**Formation energy, lattice parameter a and minimum direct gap of crystals with the half-Heusler structure that contain silicon**

The table lists the formation energy, lattice parameter a and minimum direct gap of 9 crystals with the half-Heusler structure that contain silicon, all calculated with r2SCAN in GPAW.

```
crystal  formation energy (eV/atom)   a (Å)  minimum direct gap (eV)
HfPtSi                       -1.099  6.0755                    2.432
ZrPtSi                       -1.138  6.1080                    2.124
TiPtSi                       -1.039  5.8720                    2.083
LiAlSi                       -0.254  5.9262                    1.968
TaCoSi                       -0.625  5.5999                    1.914
NbCoSi                       -0.644  5.6026                    1.490
HfNiSi                       -0.853  5.7581                    1.449
VCoSi                        -0.546  5.3952                    1.409
VIrSi                        -0.741  5.7195                    1.266
```

The lattice parameter a spans from VCoSi, at 5.3952 Å, to ZrPtSi, at 6.1080 Å. Crystals with a larger lattice parameter a tend to have a larger minimum direct gap as well, though not in every case. HfNiSi breaks this: its lattice parameter a is larger than that of TaCoSi, 5.7581 Å against 5.5999 Å, yet its minimum direct gap is smaller, 1.449 eV against 1.914 eV. For the 3 crystals that contain cobalt, the mean lattice parameter a comes to 5.5326 Å. The others average 5.9099 Å.